**Volume per atom and formation energy of crystals of space group P6/mmm**

Each row of the table is one of 11 crystals of space group P6/mmm, and the columns give the volume per atom and formation energy. These values were obtained by calculation with PET-OMat-S in UPET 0.3.1.

```
crystal   volume per atom (Å³)  formation energy (eV/atom)
LaIr5                    18.08                     −0.2812
CuSn                     19.70                      0.0355
MgC6                     17.64                      0.0790
YCd2                     24.92                     −0.3518
RbAu5                    22.82                     −0.2096
CaMnCo10                 13.17                      0.1832
LiCu2                    12.66                      0.0083
ScH2Cl                   13.62                     −1.0251
PrNi2Si3                 14.88                     −0.5830
ThPd2H2                  13.71                     −0.5345
RhPb                     21.55                     −0.0681
```

It is worth checking whether formation energy and volume per atom are related. In this table they show no clear connection. Start by finding the ends of the range. YCd2 has the largest volume per atom in the table, 24.92 Å³, and LiCu2 has the smallest volume per atom, 12.66 Å³.